For this entry we calculated the density, band gap and mean nearest-neighbour distance of 10 crystals that contain indium, using r2SCAN+rVV10 as implemented in the unnamed code.

```json
[
  {"crystal": "InPO4", "structure": "I4_1/amd", "density (g/cm³)": 5.326, "band gap (eV)": 4.0, "mean nearest-neighbour distance (Å)": 1.6510},
  {"crystal": "InB2N3", "structure": "P-6m2", "density (g/cm³)": 4.313, "band gap (eV)": 0.0, "mean nearest-neighbour distance (Å)": 1.7643},
  {"crystal": "GaIn6P7", "structure": "R3", "density (g/cm³)": 4.697, "band gap (eV)": 1.2, "mean nearest-neighbour distance (Å)": 2.4793},
  {"crystal": "InCu5", "structure": "P-62m", "density (g/cm³)": 9.320, "band gap (eV)": 0.0, "mean nearest-neighbour distance (Å)": 2.5706},
  {"crystal": "InPd5", "structure": "P-62m", "density (g/cm³)": 11.631, "band gap (eV)": 0.0, "mean nearest-neighbour distance (Å)": 2.7733},
  {"crystal": "La2ScInO6", "structure": "C2/m", "density (g/cm³)": 6.526, "band gap (eV)": 4.7, "mean nearest-neighbour distance (Å)": 2.1407},
  {"crystal": "InAg5", "structure": "P-62m", "density (g/cm³)": 10.296, "band gap (eV)": 0.0, "mean nearest-neighbour distance (Å)": 2.9095},
  {"crystal": "ScIn3C3", "structure": "P6_3/mmc", "density (g/cm³)": 6.588, "band gap (eV)": 0.6, "mean nearest-neighbour distance (Å)": 2.2716},
  {"crystal": "GaIn6As7", "structure": "R3", "density (g/cm³)": 5.588, "band gap (eV)": 0.2, "mean nearest-neighbour distance (Å)": 2.5660},
  {"crystal": "In4SeS", "structure": "P-3m1", "density (g/cm³)": 6.176, "band gap (eV)": 0.0, "mean nearest-neighbour distance (Å)": 2.8379}
]
```

On the whole, the mean nearest-neighbour distance goes down as the band gap goes up. Expect some exceptions. For GaIn6P7 and InB2N3 the rule breaks down. The band gap is 1.2 eV for GaIn6P7 and 0.0 eV for InB2N3, while the mean nearest-neighbour distance is 2.4793 Å for GaIn6P7 and 1.7643 Å for InB2N3, so the mean nearest-neighbour distance of GaIn6P7 is larger.